# Densities of states near the Fermi level for a set of crystals of three elements

For 10 crystals of three elements, the table gives densities of states near the Fermi level. The values come from HSEsol+SOC calculations that I run in the unnamed plane-wave code. I relaxed the crystal structures beforehand with r2SCAN, a different method from the one behind these values. I include the mean atomic mass for comparison, but it comes straight from the formula, not from the calculations.

| crystal | mean atomic mass (u) | DOS within 0.2 eV of the Fermi level (states/eV per atom) |
|---|---|---|
| SiGe3Sn2 (P3m1) | 80.6 | 0.02 |
| MoSiC2 (P6_3mc) | 37.0 | 0.22 |
| WSiC2 (P6_3mc) | 59.0 | 0.25 |
| TaSiC2 (P6_3mc) | 58.3 | 0.28 |
| CaCu2Sn2 (Cmcm) | 80.9 | 0.28 |
| CaCu2Sn2 (I4/mmm) | 80.9 | 0.28 |
| Ta2AlC (P6_3/mmc) | 100.2 | 0.30 |
| NbSiC2 (P6_3mc) | 36.3 | 0.32 |
| Nb2VNi (Ama2) | 73.9 | 0.70 |
| Sr2AlO4 (I4/mmm) | 38.0 | 0.81 |

Between the density of states near the Fermi level and the mean atomic mass, this table shows no clear relation. Of the crystals in the table, 5 contain silicon. Their mean density of states near the Fermi level is 0.22 states/eV per atom, against 0.47 states/eV per atom for the others. SiGe3Sn2 has the lowest density of states near the Fermi level, 0.02 states/eV per atom, and Sr2AlO4 the highest, 0.81 states/eV per atom.